### Calculated density and minimum direct gap of crystals of two elements

We calculate the density and minimum direct gap of 9 crystals of two elements with PBE, using GPAW, and collect the results in the table below.

```
crystal,structure,density (g/cm³),minimum direct gap (eV)
Si11Sn,Pmm2,2.74,0.32
BaCl2,fluorite,3.43,5.58
InS,Pnnm,4.73,1.71
In2Se3,Imm2,5.00,0.29
SnSe2,Fd-3m,5.46,0.51
ZrSe2,P4_2/nmc,5.70,0.54
RuSi,zinc blende,5.70,0.42
In2O3,Ia-3,6.81,0.98
PbTe,rock salt,7.90,0.78
```

Across the table, density and minimum direct gap vary without a clear pattern between them. BaCl2 shows the largest minimum direct gap in the table, at 5.58 eV, while In2Se3 has the smallest, at 0.29 eV. PBE usually gives volumes slightly larger than measured, and so densities slightly too low.